### Crystals of space group R-3m that contain selenium: shear modulus, elastic constant C44 and density

We calculated the shear modulus, elastic constant C44 and density of 14 crystals of space group R-3m that contain selenium with rVV10, using the unnamed plane-wave code. The results are collected in the table.

```
crystal,shear modulus (GPa),C44 (GPa),density (g/cm³)
Bi2TeSe2,21.1,27,7.33
MgGa2Se4,17.6,11,4.53
Sn3TeSe8,14.7,8,5.55
Sc2TeSe2,18.1,10,4.63
PbAs2Te2Se2,23.9,27,6.40
Sb2TeSe2,22.2,27,5.84
Bi2Te2Se,19.7,23,7.35
Sb2Te2Se,20.4,21,5.95
Ge4TeSe3,17.5,12,5.11
Ga2Te2Se,9.9,5,5.97
Ge4Te3Se,17.2,13,5.39
Ga2TeSe2,9.7,3,5.69
Sc2Te2Se,20.9,14,5.02
As2Te2Se,22.8,20,5.76
```

There was a general trend in the table for the elastic constant C44 to be higher when the shear modulus was higher. Comparing Sc2TeSe2 with Ge4Te3Se gave an exception. Sc2TeSe2 had a higher shear modulus, 18.1 GPa against 17.2 GPa, and still an elastic constant C44 that was lower, 10 GPa against 13 GPa. Sc2Te2Se and Bi2Te2Se also went against the trend: Sc2Te2Se had the higher shear modulus (20.9 GPa against 19.7 GPa), yet its elastic constant C44 was lower than that of Bi2Te2Se (14 GPa against 23 GPa). Replacing one element by heavier members of its group gave the series As2Te2Se 20 GPa, Sb2Te2Se 21 GPa, Bi2Te2Se 23 GPa. The elastic constant C44 increased at each step. Bi2TeSe2 and Sc2Te2Se had nearly the same shear modulus (21.1 GPa and 20.9 GPa) but clearly different elastic constants C44 (27 GPa and 14 GPa).